Listed here are 6 crystals of space group Cmcm that contain carbon with their formation energy and lattice parameter a. These are calculated values, obtained with r2SCAN in the unnamed plane-wave code, not measurements.

\begin{tabular}{lrr}
\hline
crystal & formation energy (eV/atom) & a (Å) \\
\hline
Hf3CN2 & -1.70 & 4.56 \\
NiC & 0.59 & 3.75 \\
ZrV2C & -0.39 & 3.17 \\
NbC & -0.33 & 3.12 \\
NbV2C & -0.45 & 3.09 \\
TiV2C & -0.47 & 3.07 \\
\hline
\end{tabular}

Knowing the formation energy of a crystal here tells one little about its lattice parameter a. The highest formation energy in the table belongs to NiC (0.59 eV/atom). The lowest formation energy belongs to Hf3CN2 (-1.70 eV/atom).